What follows is a table of maximum gap near the Fermi level and defect formation energy for 9 hydrogen interstitials, computed with PBE in VASP.

```
crystal,crystal structure,defect,max. gap near the Fermi level (eV),defect formation energy (eV)
Al3GaIn2N6,P3m1,"H interstitial, cell of 37 atoms",0.526,1.51
Ga2Se3,Cc,"H interstitial, cell of 31 atoms",0.934,1.17
Mg5Zn2O7,C2/m,"H interstitial, cell of 43 atoms",2.621,2.85
MgZn2O3,P3m1,"H interstitial, cell of 37 atoms",1.142,1.26
LiF,I4/mmm,"H interstitial, +0.5% biaxial strain in the (001) plane, cell of 33 atoms",3.515,3.63
LiBeAs,P4/nmm,"H interstitial, cell of 49 atoms",1.022,1.62
MgF2,P4_2/mnm,"H interstitial, cell of 25 atoms",2.937,3.14
MnGa2Se4,I-42m,"H interstitial, cell of 29 atoms",0.593,0.72
Ga3InN4,Amm2,"H interstitial, −0.5% biaxial strain in the (010) plane, cell of 33 atoms",0.806,1.62
```

Of the crystals in the table, the H interstitial in LiF has the largest maximum gap near the Fermi level (3.515 eV) and the H interstitial in Al3GaIn2N6 the smallest maximum gap near the Fermi level (0.526 eV). The maximum gap near the Fermi level and the defect formation energy mostly move together in this table, with a larger maximum gap near the Fermi level usually meaning a higher defect formation energy. The tendency does not hold for the H interstitial in MgZn2O3 and the H interstitial in Ga3InN4. Although the H interstitial in MgZn2O3 has a larger maximum gap near the Fermi level (1.142 eV against 0.806 eV), its defect formation energy (1.26 eV) is lower than that of the H interstitial in Ga3InN4 (1.62 eV). The 4 crystals that contain gallium have a mean maximum gap near the Fermi level of 0.715 eV, the others one of 2.247 eV.

Each defect is neutral, and its energy is counted relative to the pure elements for any atoms added or removed.